## Table of density of states near the Fermi level and defect formation energy for point defects in crystals that contain nickel

For 8 point defects in crystals that contain nickel, the density of states near the Fermi level and defect formation energy were computed with PBEsol using VASP 6.6.1, and the results are collected in the following table.

| crystal | crystal structure | defect | DOS within 0.4 eV of the Fermi level (states/eV per atom) | defect formation energy (eV) |
|---|---|---|---|---|
| Al5Ni3 | C2/m | Al vacancy (next to 6 Al and 6 Ni), cell of 31 atoms | 0.42 | 0.828 |
| Co2NiPt | P4/mmm | Co-on-Ni antisite, cell of 32 atoms | 1.17 | 0.071 |
| MnFe2Ni6Pd3 | Pm | Fe-on-Pd antisite (next to 2 Fe, 2 Mn, 6 Ni and 2 Pd), cell of 24 atoms | 0.82 | 0.353 |
| Al3Ni2Cu | Cmmm | Ni-on-Cu antisite, cell of 24 atoms | 0.33 | −0.889 |
| KIn9Ni2 | P6/mmm | Ni vacancy, cell of 23 atoms | 0.38 | 0.761 |
| CoNi2RuGe4 | Pm | Co vacancy (site 1 of 2), cell of 31 atoms | 0.38 | 0.913 |
| Ni2PtIrSi4 | Pm | Ni-on-Pt antisite, cell of 32 atoms | 0.27 | 0.386 |
| Al3NiRu | I4mm | Ru-on-Ni antisite, cell of 25 atoms | 0.31 | −0.195 |

Of the crystals listed, the Co vacancy in CoNi2RuGe4 has the highest defect formation energy, 0.913 eV, and the Ni-on-Cu antisite in Al3Ni2Cu has the lowest defect formation energy, −0.889 eV. When the defect formation energy is compared with the density of states near the Fermi level across the table, no systematic trend emerges. A mean defect formation energy of −0.085 eV is obtained for the 3 crystals that contain aluminium, compared with 0.497 eV for the others.